## Elastic constant C13 and density of states near the Fermi level of crystals that contain molybdenum

Listed here are 18 crystals that contain molybdenum, each with its elastic constant C13 and density of states near the Fermi level as calculated in the unnamed plane-wave code at the PBEsol level.

| crystal | structure | C13 (GPa) | DOS within 0.2 eV of the Fermi level (states/eV per atom) |
|---|---|---|---|
| Nb7Mo | I4/mmm | 146.3 | 1.27 |
| Ti3Mo2 | R-3m | 110.0 | 1.27 |
| Pd5Mo | P-62m | 155.2 | 0.98 |
| NbVMo | I4mm | 150.3 | 0.96 |
| Nb5Mo3 | P4/mmm | 140.6 | 0.78 |
| VMoC | I-4m2 | 135.7 | 0.70 |
| NbMoSiC | P3m1 | 176.5 | 0.70 |
| Ta5W4Mo | P4/mmm | 199.6 | 0.68 |
| HfMo2C3 | P-3m1 | 242.4 | 0.51 |
| NbMo2N3 | I4/mmm | 208.0 | 0.51 |
| NbMo2 | I4/mmm | 154.0 | 0.50 |
| WMoC | I-4m2 | 173.9 | 0.41 |
| TiVMoC2 | R3m | 156.2 | 0.41 |
| NaMoSO | R3m | 55.6 | 0.40 |
| TiMoSiC | P6_3mc | 161.4 | 0.38 |
| TiMo2CN2 | P-6m2 | 147.3 | 0.36 |
| Nb2MoCN2 | P-6m2 | 162.6 | 0.31 |
| NbMoSi4 | P4/mmm | 103.0 | 0.24 |

Of all the crystals in the table, HfMo2C3 has the highest elastic constant C13 at 242.4 GPa, while NaMoSO has the lowest at 55.6 GPa. In this table the density of states near the Fermi level and the elastic constant C13 show no clear relation to each other.